Calculated mean nearest-neighbour distance and transverse speed of sound of crystals that contain nickel

The table lists the mean nearest-neighbour distance and transverse speed of sound of 11 crystals that contain nickel, calculated with MACE-MPA-0 in MACE. The column for mean atomic mass follows directly from each formula and involves no calculation of the crystal.

```
crystal,mean atomic mass (u),mean nearest-neighbour distance (Å),transverse speed of sound (km/s)
Co3Ni4Si4 (P3m1),48,2.298,3.00
VCoNiRuSi8 (Cm),41,2.331,3.10
NiReGe (half-Heusler),106,2.444,1.49
CoNiPd (P-6m2),75,2.456,2.71
Co3Ni (P2/m),59,2.465,3.31
Fe4Ni (I4/m),56,2.471,3.09
Al2CoNi (Imm2),43,2.472,3.79
Co2Ni9Pt (P4/mmm),70,2.490,3.17
CrNi6Mo (Pmm2),63,2.502,3.24
Ni4CuAgTe8 (F-43m),102,2.596,1.49
NiCuIr2 (I4/mmm),127,2.622,2.44
```

The 6 crystals that contain cobalt have a mean transverse speed of sound of 3.18 km/s. The others average 2.35 km/s. As a rule, the mean atomic mass is lower for the crystals whose transverse speed of sound is higher. The tendency does not hold for Co3Ni and VCoNiRuSi8. Although Co3Ni has the higher transverse speed of sound, 3.31 km/s against 3.10 km/s, its mean atomic mass of 59 u is higher than the 41 u of VCoNiRuSi8. The comparison of Co2Ni9Pt with Co3Ni4Si4 gives another exception. The values of transverse speed of sound are 3.17 km/s for Co2Ni9Pt and 3.00 km/s for Co3Ni4Si4, and those of mean atomic mass are 70 u and 48 u. The transverse speed of sound of Co2Ni9Pt is thus higher, while its mean atomic mass is higher.